Here I collect 16 films that contain oxygen together with their electron affinity and minimum direct gap. All values come from my own HSE06 calculations in VASP. These values rest on structures that had already been relaxed, using r2SCAN rather than the present method.

```
crystal          crystal structure    film  electron affinity (eV)  minimum direct gap (eV)
RbSrCO3F(11-20)              P-6m2   7.9 Å                    1.51                     4.97
ZnO(110)                 rock salt   6.0 Å                    4.61                     1.55
AuO(110)                    P2_1/c   7.8 Å                    6.38                     0.88
NbAlO4(010)                   Pbcn   5.6 Å                    3.08                     5.57
CuBiSeO(100)                P4/nmm   3.9 Å                    3.17                     1.34
V2O5(010)                     Pmmn  11.7 Å                    5.05                     3.02
CaSb2O6(11-20)               P-31m  10.6 Å                    4.78                     3.58
CaWO4(101)                  I4_1/a  14.2 Å                    1.49                     5.66
SnO2(0001)                  P3_221   8.3 Å                    5.15                     3.47
TaVO5(010)                  P2_1/m   3.7 Å                    4.61                     3.37
ScNbO4(001)                   P2/c  10.1 Å                    3.16                     4.58
ThSiO4(110)               I4_1/amd   7.6 Å                    2.38                     5.67
MgO(11-20)                wurtzite  16.5 Å                    2.02                     4.72
PbO2(110)                   rutile   7.1 Å                    7.40                     1.34
ZrTiO4(001)                   C2/m  21.7 Å                    3.13                     4.31
LiSbO3(11-20)                  R-3   5.2 Å                    4.55                     3.65
```

If I compare two crystals from the table, the one with the larger electron affinity more often than not has the smaller minimum direct gap. Not every pair fits. For SnO2(0001) and CuBiSeO(100) the electron affinity is 5.15 eV and 3.17 eV, the minimum direct gap 3.47 eV and 1.34 eV, so SnO2(0001) has the larger minimum direct gap in spite of its larger electron affinity.